18 crystals that contain hafnium were calculated with PBEsol in VASP. The table gives their formation energies. The mean atomic mass is not a calculated result. It follows from the formula.

```
crystal             mean atomic mass (u)  formation energy (eV/atom)
HfTiAg3 (P4mm)                       110                      −0.056
HfTa2Si2Ge4 (P2)                      99                      −0.454
HfC (NiAs type)                       95                      −0.475
HfVSe4 (Cmmm)                         91                      −0.817
RbHfCu3Se4 (P-43m)                    86                      −0.549
HfPdSi2 (Pmc2_1)                      85                      −0.528
Ba2Hf2P3F3 (P-6m2)                    78                      −1.939
HfRu2Pb3O9 (Cmmm)                     76                      −1.562
Zr2Hf2CN3 (I4/mmm)                    74                      −1.756
HfSnS4 (Pmmn)                         71                      −0.889
Sr2HfO4 (I4/mmm)                      60                      −3.294
ZrHfO4 (P-42_1m)                      56                      −3.562
Hf2VMoO8 (Cmm2)                       53                      −2.863
HfTi2CN2 (I4mm)                       52                      −1.643
HfGeSn2O8 (P-4m2)                     51                      −1.863
SrHfGa2O6 (Imm2)                      50                      −2.581
HfTi3Si8 (C222)                       46                      −0.644
MgHfAl2O6 (P4/mmm)                    35                      −2.784
```

The formation energy ranges from −3.562 eV/atom for ZrHfO4 to −0.056 eV/atom for HfTiAg3. Where the mean atomic mass is higher, the formation energy is usually higher too. Ba2Hf2P3F3 and HfTi3Si8 go against this: Ba2Hf2P3F3 has the higher mean atomic mass (78 u against 46 u), yet its formation energy is lower, −1.939 eV/atom against −0.644 eV/atom. Mean formation energy: −2.644 eV/atom for the 7 entries that contain oxygen, −0.886 eV/atom for the rest.